The mean nearest-neighbour distance and band gap of single layers

For 10 single layers, the mean nearest-neighbour distance and band gap were calculated with PBEsol using GPAW and are given below.

```
crystal        mean nearest-neighbour distance (Å)  band gap (eV)
Zr2Hf2Te3Se4S                               2.6650           0.00
ZnCdI4                                      2.8587           2.18
NbMoO4                                      2.0261           0.00
LuTlAsCl                                    2.7933           1.68
Hf3Te3SeS2                                  2.6472           0.00
NbW3TeSe4S3                                 2.4722           0.00
CrGaS2Br2                                   2.4350           0.37
InBr3                                       2.6853           3.04
TaWSeS3                                     2.4367           0.00
ScInSb4Se8Br2                               2.6638           1.18
```

Crystals with a larger mean nearest-neighbour distance tend to have a larger band gap as well. Compared with CrGaS2Br2, Zr2Hf2Te3Se4S has a larger mean nearest-neighbour distance, 2.6650 Å against 2.4350 Å, and nevertheless a smaller band gap, 0.00 eV against 0.37 eV. InBr3 and ScInSb4Se8Br2 have nearly the same mean nearest-neighbour distance (2.6853 Å and 2.6638 Å) but clearly different band gaps (3.04 eV and 1.18 eV). Among these crystals, the mean nearest-neighbour distance of ZnCdI4 is largest, at 2.8587 Å. That of NbMoO4 is smallest, at 2.0261 Å.